**Mean nearest-neighbour distance and formation energy for a set of crystals of space group F-43m**

Listed below are the mean nearest-neighbour distance and formation energy of 9 crystals of space group F-43m, as calculated in UPET with PET-OMat-S. Unlike the other columns, the mean atomic mass is not calculated but is determined by the formula alone.

```
crystal     mean atomic mass (u)  mean nearest-neighbour distance (Å)  formation energy (eV/atom)
Li2AuBi                   104.96                               2.9506                      -0.427
ScZrPt4                   152.75                               2.8058                      -0.898
ScZrIr4                   150.84                               2.7676                      -0.730
AlNiAgPt                   97.16                               2.6625                      -0.335
YZrFe4                     67.25                               2.6608                      -0.153
ZrHfCo4                    84.24                               2.5675                      -0.349
Mn2GaCo                    59.63                               2.4971                      -0.147
AlMo4Se8                   80.20                               2.4531                      -0.650
AlCo4CuSe8                 68.43                               2.3963                      -0.376
```

Of the crystals in the table, Li2AuBi has the largest mean nearest-neighbour distance (2.9506 Å) and AlCo4CuSe8 the smallest (2.3963 Å). A tendency can be observed for the mean atomic mass to be higher in crystals whose mean nearest-neighbour distance is larger, though not without exceptions. The tendency does not hold for YZrFe4 and AlMo4Se8. The mean nearest-neighbour distance is 2.6608 Å for YZrFe4 and 2.4531 Å for AlMo4Se8, but the mean atomic mass of YZrFe4, 67.25 u, is lower than the 80.20 u of AlMo4Se8. A further exception is found for Mn2GaCo and AlCo4CuSe8. Although Mn2GaCo has the larger mean nearest-neighbour distance (2.4971 Å against 2.3963 Å), its mean atomic mass of 59.63 u is lower than that of AlCo4CuSe8, which is 68.43 u.